The following 15 crystals that contain aluminium are listed with their formation energy and mean nearest-neighbour distance, as calculated with MACE-MPA-0 in the program MACE 0.3.16. The mean atomic mass requires no calculation beyond the formula, so it is not a computed result.

```
crystal             formation energy (eV/atom)  mean nearest-neighbour distance (Å)  mean atomic mass (u)
YAl3O6 (C2/m)                            -3.21                               1.8472                  26.6
GaAlP2 (R3m)                             -0.53                               2.3799                  39.7
AlCdCuHgSe4 (I-4)                        -0.53                               2.5060                  89.9
Al2Ga2SiCO2 (P3m1)                       -0.68                               1.9925                  33.2
Al3Sb2As (P3m1)                          -0.24                               2.5775                  66.6
ZnAlCuP2 (Pmmm)                           0.10                               2.4579                  43.6
Al2InBSb2AsP (Pm)                        -0.01                               2.3694                  66.1
HfAl3 (Cu3Au type)                       -0.38                               2.8799                  64.9
Sc4AlInN6 (Pm)                           -1.41                               2.1903                  33.8
Al2GaAsN2 (P2_1)                         -0.71                               2.0236                  37.8
AlIn4P5 (R3m)                            -0.29                               2.5203                  64.1
MnAlAgPt (F-43m)                         -0.38                               2.7141                  96.2
YAlGe (Cmcm)                             -0.67                               2.7926                  62.8
Al3InSb3As (R3m)                         -0.19                               2.6084                  79.5
Lu2ScAlO6 (P4/mmm)                       -3.14                               2.0269                  51.8
```

Crystals with a higher mean atomic mass tend to have a larger mean nearest-neighbour distance as well. The trend does not hold everywhere. Compared with YAlGe, AlCdCuHgSe4 has a higher mean atomic mass (89.9 u against 62.8 u), but its mean nearest-neighbour distance is smaller (2.5060 Å against 2.7926 Å). The mean nearest-neighbour distance ranges from 1.8472 Å for YAl3O6 to 2.8799 Å for HfAl3.